### Results on volume per atom, formation energy and lattice parameter c for crystals of space group R32

Listed below are the volume per atom, formation energy and lattice parameter c of 8 crystals of space group R32. All values are calculated, with r2SCAN+SOC as the method and the unnamed code as the program.

```
crystal	volume per atom (Å³)	formation energy (eV/atom)	c (Å)
InAu6Bi5	25.2	-0.0260	16.657
In5Au6Bi	22.8	-0.2467	16.617
InAu5	17.9	-0.0937	14.642
InAg5	17.9	-0.0426	14.501
Au5Sn	18.2	-0.0060	14.494
InPd5	15.6	-0.3307	13.902
InCu5	13.0	0.0272	12.960
Cu5Sn	13.1	0.0488	12.938
```

On the whole, lattice parameter c and volume per atom move in the same direction across the table, although individual crystals depart from this. This does not hold for InAu5 and Au5Sn. The lattice parameter c is 14.642 Å for InAu5 and 14.494 Å for Au5Sn, while the volume per atom is 17.9 Å³ and 18.2 Å³, so the volume per atom of InAu5 is smaller. The values of volume per atom are bounded by those of InAu6Bi5 and InCu5, at 25.2 Å³ and 13.0 Å³ respectively.